Using VASP and r2SCAN, we calculated the densities of states near the Fermi level for 17 crystals that contain boron, and the table shows the results. The crystal structures were relaxed beforehand with PBE, a different method from the one used for these values. Unlike the other properties, the mean atomic mass needs no calculation beyond simple arithmetic, since it comes straight from the formula.

| crystal | mean atomic mass (u) | DOS within 0.2 eV of the Fermi level (states/eV per atom) |
|---|---|---|
| AlB4PN4 (R3m) | 15.72 | 0.034 |
| B4AsPN2 (P3m1) | 22.14 | 0.049 |
| GaBPN (Pm) | 31.38 | 0.051 |
| AlBPN (Pm) | 20.69 | 0.086 |
| MgPbB4C4 (P2/m) | 32.28 | 0.096 |
| InBSb2 (R3m) | 92.29 | 0.178 |
| NiAuB (Pmn2_1) | 88.82 | 0.187 |
| Co2MoB4 (Immm) | 36.72 | 0.262 |
| Au6Si2B (P-62m) | 138.76 | 0.268 |
| NiPdB (Pmn2_1) | 58.64 | 0.318 |
| V3B2 (P4/mbm) | 34.89 | 0.330 |
| TiTaB2 (R-3m) | 62.61 | 0.336 |
| VMoB2 (I4_1md) | 42.13 | 0.411 |
| LaNiBN (P4/nmm) | 55.60 | 0.435 |
| Pt5B (I4/mmm) | 164.37 | 0.630 |
| Hf4Ru2BN (P-3m1) | 117.61 | 0.693 |
| Hf4Mo2BN (P-3m1) | 116.33 | 0.897 |

Hf4Mo2BN has the highest density of states near the Fermi level in the table, at 0.897 states/eV per atom, and AlB4PN4 the lowest, at 0.034 states/eV per atom. The density of states near the Fermi level generally follows the mean atomic mass. Crystals with a higher mean atomic mass mostly show a higher density of states near the Fermi level, even if not all of them do.

The trend does not hold for InBSb2 and V3B2. With 92.29 u against 34.89 u, InBSb2 is the one whose mean atomic mass is higher, but its density of states near the Fermi level is lower (0.178 states/eV per atom against 0.330 states/eV per atom). Likewise, Au6Si2B has a higher mean atomic mass than LaNiBN (138.76 u and 55.60 u respectively), yet its density of states near the Fermi level is lower: 0.268 states/eV per atom, compared with 0.435 states/eV per atom for LaNiBN. Split the table in two. The 4 crystals that contain phosphorus average 0.055 states/eV per atom in density of states near the Fermi level, the others 0.388 states/eV per atom.